A table of elastic constant C12, effective hole mass, elastic constant C44 and Young's modulus for crystals of three elements

The elastic constant C12, effective hole mass, elastic constant C44 and Young's modulus in this table came from PBEsol+U calculations run in the unnamed code, one for each of the 6 crystals of three elements.

```
crystal     structure  C12 (GPa)  hole mass (mₑ)  C44 (GPa)  Young's modulus (GPa)
Zn2TeSe          P3m1       41.1            0.22       20.6                     65
ScAuO2           R-3m       76.6            0.34       19.1                    120
MgZnSe2          P3m1       43.0            0.35       15.4                     51
LiCuS    half-Heusler       48.2            0.43       50.3                    110
ScAgO2           R-3m       69.4            0.62       13.0                    110
SrCeO3           P3m1      131.8            3.04       56.8                    100
```

Of all the crystals, SrCeO3 had the largest effective hole mass, 3.04 mₑ, and Zn2TeSe had the smallest effective hole mass, 0.22 mₑ. On the whole, elastic constant C12 and effective hole mass moved together here. Where the elastic constant C12 was higher, the effective hole mass was mostly larger.

One exception was ScAuO2 against LiCuS. ScAuO2 had the higher elastic constant C12 (76.6 GPa against 48.2 GPa), yet its effective hole mass was smaller, 0.34 mₑ against 0.43 mₑ. We grouped together the 3 crystals that contain oxygen. Their effective hole mass averaged 1.33 mₑ, while the other crystals averaged 0.33 mₑ.